Here we collect calculated values of the substitution energy and gap between filled and empty levels for 18 point defects in crystals that contain oxygen. Every value comes from r2SCAN calculations run in the unnamed plane-wave code.

```
crystal    crystal structure                      defect  substitution energy (eV)  gap between filled and empty levels (eV)
Y2O3                    C2/m  Ge-doped, cell of 45 atoms                     10.10                                      0.74
ZrSiO4                I4_1/a  As-doped, cell of 24 atoms                      9.38                                      0.97
HfO2                P4_2/nmc  Fe-doped, cell of 48 atoms                      8.02                                      1.15
Li2O            antifluorite   P-doped, cell of 48 atoms                      7.70                                      0.00
ZnGeO3                  Pnma   P-doped, cell of 40 atoms                      6.75                                      0.90
In2Si2O7                C2/m  Ag-doped, cell of 33 atoms                      5.88                                      0.68
Al3GaO6                   Cm   N-doped, cell of 40 atoms                      5.71                                      1.34
Ca2Ta2O7               Fd-3m   S-doped, cell of 44 atoms                      4.69                                      2.21
MgRh2O4               spinel  Cu-doped, cell of 56 atoms                      4.53                                      0.00
ZnO                rock salt  Se-doped, cell of 54 atoms                      4.43                                      1.16
MgZnSiO4                Imma   B-doped, cell of 56 atoms                      3.95                                      0.00
La2MgGeO6                R-3  In-doped, cell of 40 atoms                      3.56                                      0.00
Ba3MoO6                 C2/m  Pb-doped, cell of 40 atoms                      3.56                                      1.69
CaV2O5                  Pmmn   N-doped, cell of 32 atoms                      3.27                                      0.74
BaWO4                 I4_1/a   S-doped, cell of 24 atoms                      3.06                                      3.86
Cu2O                   Pn-3m  Sn-doped, cell of 24 atoms                      0.83                                      0.00
AlAgO2              P6_3/mmc  Pb-doped, cell of 32 atoms                      0.58                                      0.00
Ba3ZnN2O              P4/mmm   P-doped, cell of 28 atoms                     -0.42                                      0.98
```

Of the crystals listed, Ge-doped Y2O3 has the highest substitution energy (10.10 eV) and P-doped Ba3ZnN2O the lowest (-0.42 eV). We find no clear pattern linking the gap between filled and empty levels to the substitution energy in this set. If we separate out the 3 crystals that contain barium, their mean substitution energy comes to 2.07 eV, compared with 5.29 eV for the rest.